## Computed effective electron mass, formation energy, volume per atom and density, crystals that contain tellurium

For 10 crystals that contain tellurium I calculated the effective electron mass, formation energy, volume per atom and density with r2SCAN, using VASP 6.6.1. The results are in the table.

```
crystal	structure	electron mass (mₑ)	formation energy (eV/atom)	volume per atom (Å³)	density (g/cm³)
Zn3HgTe2Se2	Pm	0.080	-0.561	27.01	6.2
Mg3Te2Se	P3m1	0.241	-1.174	31.08	3.6
MgZn5TeSe3S2	Pm	0.158	-0.901	23.10	4.7
Sr2CaTe3	P-3m1	0.359	-1.996	36.01	4.6
CsAu3Te2	P-3m1	0.306	-0.461	35.81	7.6
Cd6TeSe2S3	Cm	0.118	-0.725	28.09	5.2
Zr2TeS3	C2	0.928	-1.278	33.96	3.3
Zn2HgTe3	P3m1	0.062	-0.422	30.78	6.4
Zn4TeSe2S	Cm	0.136	-0.784	23.24	5.2
Cd8Te3Se4S	P3m1	0.098	-0.668	30.72	5.5
```

Sorting by formation energy roughly reverses the order by effective electron mass, since higher formation energies tend to come with smaller effective electron masses. One pair that does not fit is CsAu3Te2 (formation energy -0.461 eV/atom, effective electron mass 0.306 mₑ) and Cd6TeSe2S3 (formation energy -0.725 eV/atom, effective electron mass 0.118 mₑ). The formation energy of CsAu3Te2 is higher, and still its effective electron mass is larger. I split the table: the 6 crystals that contain selenium average 0.139 mₑ in effective electron mass, the remaining ones 0.414 mₑ.